Calculations with PBEsol in Quantum ESPRESSO gave the density and volume per atom of 13 crystals of space group C2/m, which are collected in the table. Mean atomic masses follow from the formulas alone and are not part of the computed results.

<table>
<tr><th>crystal</th><th>density (g/cm³)</th><th>volume per atom (Å³)</th><th>mean atomic mass (u)</th></tr>
<tr><td>Zr2TiSiO8</td><td>4.925</td><td>10.86</td><td>32.20</td></tr>
<tr><td>YSc6N7</td><td>4.671</td><td>11.60</td><td>32.62</td></tr>
<tr><td>MgCo3O4</td><td>6.010</td><td>9.16</td><td>33.14</td></tr>
<tr><td>AlCu</td><td>5.546</td><td>13.55</td><td>45.26</td></tr>
<tr><td>Zr5C2N3</td><td>7.127</td><td>12.17</td><td>52.22</td></tr>
<tr><td>La2YCu3O6</td><td>5.389</td><td>16.78</td><td>54.45</td></tr>
<tr><td>Co3Ni2</td><td>9.411</td><td>10.38</td><td>58.84</td></tr>
<tr><td>InCuO</td><td>6.562</td><td>16.39</td><td>64.79</td></tr>
<tr><td>V3Se4</td><td>6.525</td><td>17.04</td><td>66.96</td></tr>
<tr><td>ZrHfCN</td><td>10.187</td><td>12.05</td><td>73.93</td></tr>
<tr><td>ZrHfN2</td><td>10.671</td><td>11.58</td><td>74.43</td></tr>
<tr><td>Cu3AuSn4</td><td>9.259</td><td>19.33</td><td>107.81</td></tr>
<tr><td>W4Mo</td><td>17.696</td><td>15.60</td><td>166.26</td></tr>
</table>

The highest density in the table is that of W4Mo, at 17.696 g/cm³, and the lowest is that of YSc6N7, at 4.671 g/cm³. As a tendency, the crystals whose mean atomic mass is higher also show a higher density. Against the tendency, La2YCu3O6 shows a higher mean atomic mass than MgCo3O4 (54.45 u against 33.14 u) together with a lower density (5.389 g/cm³ against 6.010 g/cm³). Density is the mean atomic mass divided by the volume per atom. The atoms of La2YCu3O6 are heavier than those of MgCo3O4, but each occupies 16.78 Å³, against 9.16 Å³. The larger volume per atom is therefore why La2YCu3O6 is the less dense crystal. The mean density is 5.721 g/cm³ among the 4 crystals that contain oxygen and 9.010 g/cm³ among the remainder.